### Table of bulk modulus and effective hole mass for crystals that contain selenium

Listed below are 13 crystals that contain selenium with their bulk modulus and effective hole mass. All values were computed with PBE+D3(BJ) using GPAW.

```
crystal            bulk modulus (GPa)  hole mass (mₑ)
MoTeSe (Pm)                        49             1.3
Mo4TeSe7 (Pm)                      55             1.0
W3MoTe2Se6 (Pmm2)                  55             1.0
Al4Se3S (P3m1)                     32             0.5
Ga4SeS3 (Cm)                       34             0.3
Hf2SeS3 (P3m1)                     39             0.3
Ga4Se3S (P3m1)                     32             0.3
Ga2TeSe (P6_3mc)                   29             0.1
Ga3InTeSe3 (P3m1)                  29             0.1
GaIn3Se4 (P3m1)                    29             0.1
Ga2TeSe (P3m1)                     29             0.1
GaInTeSe (P3m1)                    27             0.1
InSe (P-6m2)                       28             0.1
```

Crystals with a larger effective hole mass tend to have a higher bulk modulus as well. Al4Se3S and Hf2SeS3 depart from this. Al4Se3S has the larger effective hole mass (0.5 mₑ against 0.3 mₑ), yet its bulk modulus is lower (32 GPa against 39 GPa). Averaged over the 3 crystals that contain molybdenum, the bulk modulus is 53 GPa. The remaining crystals average 31 GPa.